Here we have 7 crystals of two elements. Their densities of states near the Fermi level were computed with MS2, using GPAW 26.7.0. The crystal structures had been relaxed beforehand, using PBEsol. The mean atomic mass simply comes from the formula and is not an output of the calculations.

\begin{tabular}{lrr}
\hline
crystal & DOS within 0.2 eV of the Fermi level (states/eV per atom) & mean atomic mass (u) \\
\hline
VN (rock salt) & 0.76 & 32.5 \\
FeB (Pnma) & 0.58 & 33.3 \\
TeSe (P4/mmm) & 0.52 & 103.3 \\
LuGa3 (Cu3Au type) & 0.40 & 96.0 \\
CdTe (rock salt) & 0.39 & 120.0 \\
AlNi (NiAs type) & 0.33 & 42.8 \\
TaAs (WC type) & 0.14 & 127.9 \\
\hline
\end{tabular}

If you compare crystals two at a time, the one with the higher density of states near the Fermi level mostly has the lower mean atomic mass. Look at TeSe and AlNi to see that the rule is not strict: TeSe has a higher density of states near the Fermi level (0.52 states/eV per atom against 0.33 states/eV per atom), but a higher mean atomic mass (103.3 u against 42.8 u). For the density of states near the Fermi level, the extremes are VN (0.76 states/eV per atom) and TaAs (0.14 states/eV per atom).